The values in the table below are the change in volume per atom and maximum gap near the Fermi level of 10 point defects in crystals that contain magnesium, calculated with PBEsol using the unnamed plane-wave code.

```json
[
  {"crystal": "Mg2C", "crystal structure": "antifluorite", "defect": "6.25% Se", "change in volume (%)": 4.6, "max. gap near the Fermi level (eV)": 0.3},
  {"crystal": "MgAl2O4", "crystal structure": "Cmcm", "defect": "4.17% S", "change in volume (%)": 4.4, "max. gap near the Fermi level (eV)": 4.3},
  {"crystal": "Mg2SiGeN4", "crystal structure": "P2_1", "defect": "Bi-doped, cell of 32 atoms", "change in volume (%)": 4.0, "max. gap near the Fermi level (eV)": 1.3},
  {"crystal": "MgZn2O3", "crystal structure": "Cm", "defect": "12.5% In", "change in volume (%)": 3.6, "max. gap near the Fermi level (eV)": 1.0},
  {"crystal": "La2MgHfO6", "crystal structure": "P2_1/c", "defect": "S-doped, cell of 40 atoms", "change in volume (%)": 2.9, "max. gap near the Fermi level (eV)": 3.9},
  {"crystal": "Mg2PN3", "crystal structure": "Cmc2_1", "defect": "Na-doped, cell of 48 atoms", "change in volume (%)": 1.0, "max. gap near the Fermi level (eV)": 3.5},
  {"crystal": "Mg2ZnSe2S", "crystal structure": "Cmc2_1", "defect": "As-doped, cell of 48 atoms", "change in volume (%)": 0.1, "max. gap near the Fermi level (eV)": 1.7},
  {"crystal": "MgGeP2", "crystal structure": "I-42d", "defect": "Ga-doped, cell of 40 atoms", "change in volume (%)": 0.1, "max. gap near the Fermi level (eV)": 1.3},
  {"crystal": "MgHgS2", "crystal structure": "Cm", "defect": "Zn-doped, cell of 32 atoms", "change in volume (%)": -1.0, "max. gap near the Fermi level (eV)": 1.0},
  {"crystal": "MgCdSn2O6", "crystal structure": "R3", "defect": "V-doped, cell of 40 atoms", "change in volume (%)": -1.5, "max. gap near the Fermi level (eV)": 1.9}
]
```

The largest change in volume per atom belongs to Mg2C with 6.25% Se and the smallest change in volume per atom belongs to V-doped MgCdSn2O6, with values of 4.6 % and -1.5 %. In this set of crystals, knowing the maximum gap near the Fermi level tells you little about the change in volume per atom.